**Maximum zone-centre phonon frequency without LO shift and lattice parameter a in a set of crystals of the CsCl type that contain cobalt**

Calculations with PBEsol in SIESTA provide the maximum zone-centre phonon frequency without LO shift and lattice parameter a of 6 crystals of the CsCl type that contain cobalt, which are given in the table below.

\begin{tabular}{lrr}
\hline
crystal & max. phonon at Γ, no LO shift (cm⁻¹) & a (Å) \\
\hline
TiCo & 248 & 2.944 \\
GaCo & 259 & 2.854 \\
AlCo & 340 & 2.830 \\
FeCo & 250 & 2.805 \\
CoCu & 295 & 2.796 \\
CoB & 376 & 2.459 \\
\hline
\end{tabular}

The maximum zone-centre phonon frequency without LO shift and the lattice parameter a tend to move in opposite directions: where the maximum zone-centre phonon frequency without LO shift is higher, the lattice parameter a is usually smaller. An exception is GaCo. Its maximum zone-centre phonon frequency without LO shift of 259 cm⁻¹ exceeds the 250 cm⁻¹ of FeCo, but its lattice parameter a, 2.854 Å, is larger than that of FeCo, 2.805 Å.